The table below lists the longitudinal speed of sound and minimum optical phonon frequency of 9 crystals of space group P2/m, as calculated with PET-OMAD-S in UPET. No calculation is needed for the mean atomic mass, since it follows from the formula alone.

| crystal | longitudinal speed of sound (km/s) | min. optical phonon at Γ (cm⁻¹) | mean atomic mass (u) |
|---|---|---|---|
| TaWMo2 | 5.04 | 135.1 | 139 |
| ScTaMo2 | 4.79 | 114.1 | 104 |
| NbVMo2 | 5.59 | 174.8 | 84 |
| ScAl2GaN4 | 9.14 | 155.4 | 28 |
| Y4Sb2AsP | 4.76 | 73.0 | 88 |
| Ag3AuSn4 | 3.19 | 25.6 | 124 |
| ScAl2InN4 | 8.53 | 150.4 | 34 |
| BaCaMg4As4 | 4.87 | 82.3 | 57 |
| Ag3RhSn4 | 3.49 | 36.8 | 113 |

Among all entries, ScAl2GaN4 shows the highest longitudinal speed of sound and Ag3AuSn4 the lowest longitudinal speed of sound, with values of 9.14 km/s and 3.19 km/s respectively. Comparing the columns shows that a higher longitudinal speed of sound mostly accompanies a higher minimum optical phonon frequency, even if the pattern has exceptions. The tendency does not hold for ScTaMo2 and BaCaMg4As4. Here the crystal with the higher minimum optical phonon frequency is ScTaMo2 (114.1 cm⁻¹ against 82.3 cm⁻¹), but the longitudinal speed of sound of ScTaMo2 (4.79 km/s) is lower than that of BaCaMg4As4 (4.87 km/s).